Here is a table of 10 crystals that contain indium with their formation energy and mean nearest-neighbour distance, all calculated with LDA in SIESTA 5.4.2.

| crystal | formation energy (eV/atom) | mean nearest-neighbour distance (Å) |
|---|---|---|
| In2Cd3SnO8 (Cm) | -1.59 | 2.0988 |
| ScInN2 (P-3m1) | -1.39 | 2.2554 |
| In2CuAuTe2Se2 (C2) | -0.16 | 2.5240 |
| V3InCu3Pd (P4mm) | 0.05 | 2.5540 |
| In3AsP2 (I-4m2) | -0.21 | 2.5564 |
| InCoCuPd (F-43m) | 0.04 | 2.6015 |
| In5Sb3P2 (Imm2) | -0.11 | 2.6209 |
| InAu2Sn2Pb (R3m) | -0.09 | 2.8460 |
| GaInSb2 (P4/mmm) | 0.04 | 2.9294 |
| GaIn (CsCl type) | 0.07 | 3.0366 |

On the whole, the mean nearest-neighbour distance rises along with the formation energy: where the formation energy is higher, the mean nearest-neighbour distance is usually larger too. V3InCu3Pd goes against this. Its formation energy is higher than that of In5Sb3P2 (0.05 eV/atom against -0.11 eV/atom), yet its mean nearest-neighbour distance is smaller (2.5540 Å against 2.6209 Å). At the top end of the formation energy column sits GaIn with 0.07 eV/atom. At the bottom end sits In2Cd3SnO8 with -1.59 eV/atom.